For 10 crystals that contain boron, the volume per atom, formation energy and density were computed with rev-vdW-DF2 using VASP 6.6.1, and the results are given in the table. No calculation is involved in the mean atomic mass, which is obtained from the formula of each crystal.

| crystal | structure | volume per atom (Å³) | mean atomic mass (u) | formation energy (eV/atom) | density (g/cm³) |
|---|---|---|---|---|---|
| GaBSb2 | Aem2 | 21.772 | 81 | 0.472 | 6.2 |
| GaBAsP | R3m | 17.129 | 47 | -0.112 | 4.5 |
| B3SbN4 | Pmm2 | 13.329 | 26 | -0.086 | 3.3 |
| Ga3B2SbN6 | P3m1 | 11.677 | 36 | 0.151 | 5.2 |
| YGaBN3 | Cmcm | 11.448 | 35 | -0.652 | 5.1 |
| B2AsN | C2/m | 10.937 | 28 | -0.122 | 4.2 |
| YGa2BN4 | P3m1 | 10.892 | 37 | -0.487 | 5.6 |
| AlInBN3 | P3m1 | 10.282 | 32 | -0.120 | 5.2 |
| GaB5AsN5 | P3m1 | 9.534 | 22 | -0.324 | 3.9 |
| BN | wurtzite | 5.939 | 12 | -1.354 | 3.5 |

Across the table, the mean atomic mass is usually higher where the density is higher. Against this tendency, the mean atomic mass of AlInBN3 is lower than that of GaBAsP, 32 u as opposed to 47 u, even though AlInBN3 has the higher density of the two (5.2 g/cm³ as opposed to 4.5 g/cm³). Between the two, GaBAsP has the heavier atoms yet the lower density. The reason is the space they fill: 17.129 Å³ per atom for GaBAsP and 10.282 Å³ for AlInBN3. Among these crystals, GaBSb2 shows the highest density (6.2 g/cm³), while B3SbN4 shows the lowest (3.3 g/cm³).